### Results for crystals that contain cobalt: density of states near the Fermi level and maximum atomic orbital moment

The density of states near the Fermi level and maximum atomic orbital moment of 13 crystals that contain cobalt were computed with PBEsol+SOC. VASP was used for all runs, and the table shows the results. Before these calculations, the structures had been relaxed with PBEsol.

```json
[
  {"crystal": "MnCoGe (P6_3/mmc)", "DOS within 0.2 eV of the Fermi level (states/eV per atom)": 0.8, "max. orbital moment of an atom (μB)": 0.021},
  {"crystal": "CrCo2Ge (Heusler)", "DOS within 0.2 eV of the Fermi level (states/eV per atom)": 0.6, "max. orbital moment of an atom (μB)": 0.025},
  {"crystal": "Co3InN (Pm-3m)", "DOS within 0.2 eV of the Fermi level (states/eV per atom)": 0.7, "max. orbital moment of an atom (μB)": 0.038},
  {"crystal": "Sc2InCo (P4/mmm)", "DOS within 0.2 eV of the Fermi level (states/eV per atom)": 0.5, "max. orbital moment of an atom (μB)": 0.038},
  {"crystal": "CaCoNiGe2 (I-4m2)", "DOS within 0.2 eV of the Fermi level (states/eV per atom)": 0.7, "max. orbital moment of an atom (μB)": 0.043},
  {"crystal": "AlGaCo2Cu2Ru2 (P4mm)", "DOS within 0.2 eV of the Fermi level (states/eV per atom)": 1.2, "max. orbital moment of an atom (μB)": 0.066},
  {"crystal": "Cr2CoSe4 (C2/m)", "DOS within 0.2 eV of the Fermi level (states/eV per atom)": 0.5, "max. orbital moment of an atom (μB)": 0.074},
  {"crystal": "InCo2 (C2/m)", "DOS within 0.2 eV of the Fermi level (states/eV per atom)": 1.1, "max. orbital moment of an atom (μB)": 0.079},
  {"crystal": "YCo2 (cubic Laves)", "DOS within 0.2 eV of the Fermi level (states/eV per atom)": 1.3, "max. orbital moment of an atom (μB)": 0.088},
  {"crystal": "AlCo3 (Cu3Au type)", "DOS within 0.2 eV of the Fermi level (states/eV per atom)": 1.6, "max. orbital moment of an atom (μB)": 0.097},
  {"crystal": "CoW (CsCl type)", "DOS within 0.2 eV of the Fermi level (states/eV per atom)": 1.8, "max. orbital moment of an atom (μB)": 0.102},
  {"crystal": "CoO (rock salt)", "DOS within 0.2 eV of the Fermi level (states/eV per atom)": 2.0, "max. orbital moment of an atom (μB)": 0.175},
  {"crystal": "DyGa5Co (P4/mmm)", "DOS within 0.2 eV of the Fermi level (states/eV per atom)": 1.0, "max. orbital moment of an atom (μB)": 2.487}
]
```

Crystals with a larger maximum atomic orbital moment mostly have a higher density of states near the Fermi level as well. Cr2CoSe4 and MnCoGe go against this. Cr2CoSe4 has a larger maximum atomic orbital moment (0.074 μB against 0.021 μB), yet its density of states near the Fermi level is lower (0.5 states/eV per atom against 0.8 states/eV per atom). The 3 crystals that contain germanium have a mean density of states near the Fermi level of 0.7 states/eV per atom. The others have a mean of 1.2 states/eV per atom.